Calculations with PBE+D3 in CP2K 2026.2 were carried out for 11 crystals of space group R3m, and the resulting minimum direct gap, mean nearest-neighbour distance and effective hole mass are tabulated below.

| crystal | minimum direct gap (eV) | mean nearest-neighbour distance (Å) | hole mass (mₑ) |
|---|---|---|---|
| Al5B2As5P2 | 0.463 | 2.2769 | 0.25 |
| AlBAs2 | 0.516 | 2.1935 | 0.22 |
| ZnCdTe2 | 0.667 | 2.7008 | 0.15 |
| HgPbSe2 | 0.756 | 2.7262 | 0.47 |
| HgPbTe2 | 0.756 | 2.9106 | 0.36 |
| HgPbS2 | 1.059 | 2.7879 | 0.48 |
| Zn3Cd5SeS7 | 1.135 | 2.4406 | 0.34 |
| CuTeCN | 1.531 | 1.5808 | 0.33 |
| CuSeCN | 2.070 | 1.5193 | 0.49 |
| LiBrO3 | 3.207 | 1.7717 | 1.35 |
| AlB3N4 | 4.071 | 1.5799 | 0.92 |

Of the crystals listed, AlB3N4 has the largest minimum direct gap (4.071 eV), while Al5B2As5P2 has the smallest minimum direct gap (0.463 eV). If the crystals are compared pairwise, the one with the larger minimum direct gap mostly also has the larger effective hole mass. The trend does not hold for CuTeCN and HgPbSe2: although CuTeCN has the larger minimum direct gap of the two (1.531 eV against 0.756 eV), its effective hole mass of 0.33 mₑ is smaller than the 0.47 mₑ of HgPbSe2. The same is observed for ZnCdTe2 relative to Al5B2As5P2: with 0.667 eV against 0.463 eV, the minimum direct gap of ZnCdTe2 is larger, and yet its effective hole mass is smaller, at 0.15 mₑ compared with 0.25 mₑ.